Mean nearest-neighbour distance and maximum zone-centre phonon frequency without LO shift for crystals that contain germanium

The table lists mean nearest-neighbour distance and maximum zone-centre phonon frequency without LO shift for 6 crystals that contain germanium. I calculated all values with PET-OMat-S in UPET 0.3.1.

```
crystal           structure  mean nearest-neighbour distance (Å)  max. phonon at Γ, no LO shift (cm⁻¹)
GeBiSbTe4              C2/m                                2.956                                 168.2
FeSiGe                 Ima2                                2.461                                 347.4
HfGeO4                 Pmmn                                1.948                                 753.6
SiGe3                   R3m                                2.441                                 381.8
GePb7                 P-43m                                2.893                                 154.6
GeSnO3     cubic perovskite                                2.197                                 714.4
```

Of all entries, HfGeO4 has the highest maximum zone-centre phonon frequency without LO shift (753.6 cm⁻¹) and GePb7 the lowest (154.6 cm⁻¹). Where the mean nearest-neighbour distance is larger, the maximum zone-centre phonon frequency without LO shift is mostly lower. Compare GeBiSbTe4 and GePb7. The mean nearest-neighbour distance of GeBiSbTe4 is larger (2.956 Å against 2.893 Å), but its maximum zone-centre phonon frequency without LO shift, 168.2 cm⁻¹, is higher than that of GePb7, 154.6 cm⁻¹.